For 7 films that contain aluminium, the table gives the ionisation energy and band gap as calculated with LDA using SIESTA 5.4.2. The geometries used here had been relaxed with PBE.

| crystal | crystal structure | film | ionisation energy (eV) | band gap (eV) |
|---|---|---|---|---|
| AlIn2AsP2(11-20) | P3m1 | 4.2 Å | 5.6 | 1.925 |
| AlGaO3(10-11) | R-3 | 4.1 Å | 6.5 | 2.417 |
| ScAlN2(110) | P4/mmm | 8.7 Å | 3.8 | 1.269 |
| AlInCu2Se4(11-20) | P-3m1 | 7.9 Å | 5.8 | 1.615 |
| AlIn2Sb3(100) | I-4m2 | 9.2 Å | 4.7 | 0.766 |
| Al2O3(0001) | R-3c | 8.7 Å | 7.0 | 4.806 |
| AlP(11-20) | wurtzite | 7.8 Å | 5.8 | 1.851 |

In most cases, a crystal with a larger band gap also has a higher ionisation energy. One exception is AlIn2AsP2(11-20). It has a larger band gap than AlInCu2Se4(11-20), 1.925 eV against 1.615 eV, but a lower ionisation energy, 5.6 eV against 5.8 eV. For the 3 crystals that contain indium, the mean band gap comes to 1.435 eV. For the others it comes to 2.586 eV.